The mean nearest-neighbour distance and density of crystals of two elements from calculations

Below, the table shows the mean nearest-neighbour distance and density of 14 crystals of two elements, as we calculate them with r2SCAN-L in VASP. We do not calculate the mean atomic mass. We take it from the formula of each crystal.

| crystal | mean nearest-neighbour distance (Å) | mean atomic mass (u) | density (g/cm³) |
|---|---|---|---|
| PbTe (Cmcm) | 3.293 | 167.4 | 7.81 |
| TaGe (P2_13) | 2.608 | 126.8 | 12.50 |
| AuRh3 (Cmmm) | 2.762 | 126.4 | 14.01 |
| In2Pd (P4/mmm) | 2.842 | 112.0 | 8.54 |
| WN (WC type) | 2.204 | 98.9 | 15.87 |
| MoGe (P2_13) | 2.505 | 84.3 | 9.02 |
| SiSe2 (C222_1) | 2.289 | 62.0 | 3.60 |
| V7Ru (Im-3m) | 2.586 | 57.2 | 7.13 |
| Ti3Ga (Cu3Au type) | 2.833 | 53.3 | 5.51 |
| CoSi2 (fluorite) | 2.307 | 38.4 | 5.05 |
| Ti2N (rutile) | 2.073 | 36.6 | 4.93 |
| AlP (NiAs type) | 2.514 | 29.0 | 3.03 |
| BP (wurtzite) | 1.959 | 20.9 | 2.97 |
| MgO (rock salt) | 2.097 | 20.2 | 3.63 |

Crystals with a higher mean atomic mass tend to have a larger mean nearest-neighbour distance as well. The trend breaks for WN and Ti3Ga. Although the mean atomic mass of WN is higher (98.9 u, compared with 53.3 u for Ti3Ga), the mean nearest-neighbour distance of WN is smaller (2.204 Å, compared with 2.833 Å). The mean nearest-neighbour distance ranges from 1.959 Å for BP up to 3.293 Å for PbTe.